# Calculated values of maximum gap near the Fermi level and outward shift of the neighbours for aluminium vacancies in crystals that contain arsenic

Calculations with r2SCAN in VASP gave the maximum gap near the Fermi level and outward shift of the neighbours of 17 aluminium vacancies in crystals that contain arsenic, which are listed in the table.

```json
[
  {"crystal": "Al2Ga3Sb3As2", "crystal structure": "R3m", "defect": "Al vacancy (next to 3 As and 1 Sb), cell of 29 atoms", "max. gap near the Fermi level (eV)": 0.27, "mean outward shift of neighbours (Å)": -0.16},
  {"crystal": "Al5SbAs3P", "crystal structure": "Cm", "defect": "Al vacancy (next to 1 As, 1 P and 2 Sb), cell of 29 atoms", "max. gap near the Fermi level (eV)": 0.35, "mean outward shift of neighbours (Å)": -0.22},
  {"crystal": "Al4Sb2AsP", "crystal structure": "R3m", "defect": "Al vacancy (next to 1 P and 3 Sb), cell of 31 atoms", "max. gap near the Fermi level (eV)": 0.35, "mean outward shift of neighbours (Å)": -0.20},
  {"crystal": "AlGa2SbAs2", "crystal structure": "Imm2", "defect": "Al vacancy, cell of 29 atoms", "max. gap near the Fermi level (eV)": 0.40, "mean outward shift of neighbours (Å)": -0.29},
  {"crystal": "Al2GaIn3As6", "crystal structure": "P3m1", "defect": "Al vacancy (site 2 of 2), cell of 35 atoms", "max. gap near the Fermi level (eV)": 0.40, "mean outward shift of neighbours (Å)": -0.57},
  {"crystal": "AlGa2InAs4", "crystal structure": "Pm", "defect": "Al vacancy, cell of 31 atoms", "max. gap near the Fermi level (eV)": 0.48, "mean outward shift of neighbours (Å)": -0.19},
  {"crystal": "Al2GaSb2As", "crystal structure": "Imm2", "defect": "Al vacancy, cell of 29 atoms", "max. gap near the Fermi level (eV)": 0.64, "mean outward shift of neighbours (Å)": -0.29},
  {"crystal": "Al3In2Sb3As2", "crystal structure": "Cm", "defect": "Al vacancy (site 1 of 3), cell of 29 atoms", "max. gap near the Fermi level (eV)": 0.76, "mean outward shift of neighbours (Å)": -0.21},
  {"crystal": "Al5AsP4", "crystal structure": "Imm2", "defect": "Al vacancy (next to 1 As and 3 P), cell of 29 atoms", "max. gap near the Fermi level (eV)": 0.89, "mean outward shift of neighbours (Å)": 0.01},
  {"crystal": "Al4As3P", "crystal structure": "P-43m", "defect": "Al vacancy, cell of 31 atoms", "max. gap near the Fermi level (eV)": 0.99, "mean outward shift of neighbours (Å)": -0.01},
  {"crystal": "Al3Ga2As5", "crystal structure": "R3m", "defect": "Al vacancy (site 2 of 3), cell of 29 atoms", "max. gap near the Fermi level (eV)": 1.03, "mean outward shift of neighbours (Å)": -0.18},
  {"crystal": "Al2GaAs3", "crystal structure": "P3m1", "defect": "Al vacancy (site 1 of 2), cell of 23 atoms", "max. gap near the Fermi level (eV)": 1.16, "mean outward shift of neighbours (Å)": -0.08},
  {"crystal": "Al2SbAs", "crystal structure": "R3m", "defect": "Al vacancy (next to 3 As and 1 Sb), cell of 27 atoms", "max. gap near the Fermi level (eV)": 1.24, "mean outward shift of neighbours (Å)": -0.11},
  {"crystal": "Al2AsP", "crystal structure": "R3m", "defect": "Al vacancy (next to 1 As and 3 P), cell of 27 atoms", "max. gap near the Fermi level (eV)": 1.27, "mean outward shift of neighbours (Å)": 0.06},
  {"crystal": "Al6As5P", "crystal structure": "Pm", "defect": "Al vacancy (site 2 of 6), cell of 23 atoms", "max. gap near the Fermi level (eV)": 1.34, "mean outward shift of neighbours (Å)": 0.02},
  {"crystal": "Al4Ga2As3P3", "crystal structure": "Pm", "defect": "Al vacancy (site 2 of 4), cell of 23 atoms", "max. gap near the Fermi level (eV)": 1.34, "mean outward shift of neighbours (Å)": -0.04},
  {"crystal": "AlIn2AsP2", "crystal structure": "Imm2", "defect": "Al vacancy, cell of 29 atoms", "max. gap near the Fermi level (eV)": 1.35, "mean outward shift of neighbours (Å)": -0.16}
]
```

The Al vacancy in AlIn2AsP2 had the largest maximum gap near the Fermi level, at 1.35 eV, and the Al vacancy in Al2Ga3Sb3As2 the smallest, at 0.27 eV. The outward shift of the neighbours mostly rose with the maximum gap near the Fermi level across the table. The Al vacancy in Al2GaSb2As and the Al vacancy in Al2Ga3Sb3As2 went against this tendency. The Al vacancy in Al2GaSb2As had the larger maximum gap near the Fermi level (0.64 eV against 0.27 eV), yet its outward shift of the neighbours (-0.29 Å) was smaller than that of the Al vacancy in Al2Ga3Sb3As2 (-0.16 Å). Likewise, the Al vacancy in AlIn2AsP2 showed the larger maximum gap near the Fermi level (1.35 eV, compared with 0.89 eV for the Al vacancy in Al5AsP4), while its outward shift of the neighbours was smaller (-0.16 Å, compared with 0.01 Å). The 7 crystals that contain antimony had a mean maximum gap near the Fermi level of 0.57 eV. The others had a mean of 1.02 eV.